## Point defects in crystals that contain nitrogen: maximum gap near the Fermi level and maximum atomic spin moment

This table collects calculated values for 7 point defects in crystals that contain nitrogen. The properties shown are maximum gap near the Fermi level and maximum atomic spin moment, and every value comes from PBE+D3(BJ) calculations in GPAW. Before these calculations, the crystal structures had been relaxed with PBEsol.

```
crystal  crystal structure                                                               defect  max. gap near the Fermi level (eV)  max. spin moment of an atom (μB)
InAlN2                  Cm  Si-doped, +1% biaxial strain in the (10-10) plane, cell of 32 atoms                                 0.5                              0.17
Si3N4                I-43d                                          N vacancy, cell of 27 atoms                                 1.9                              0.10
Sr3GaN3             P6_3/m                                         Sr vacancy, cell of 27 atoms                                 0.5                              0.15
GaAlN2                P3m1                                         Al vacancy, cell of 35 atoms                                 2.2                              0.24
Li4NF               I4_1/a                                     F interstitial, cell of 25 atoms                                 2.3                              0.11
Ge3N4                Fd-3m                                                             16.7% In                                 1.3                              0.08
SiGe5N8                 Pm                           Ge vacancy (site 5 of 5), cell of 27 atoms                                 1.7                              0.37
```

The maximum atomic spin moment and the maximum gap near the Fermi level show no clear connection in these results. Of all the crystals in the table, the Ge vacancy in SiGe5N8 has the largest maximum atomic spin moment, at 0.37 μB, and Ge3N4 with 16.7% In has the smallest maximum atomic spin moment, at 0.08 μB.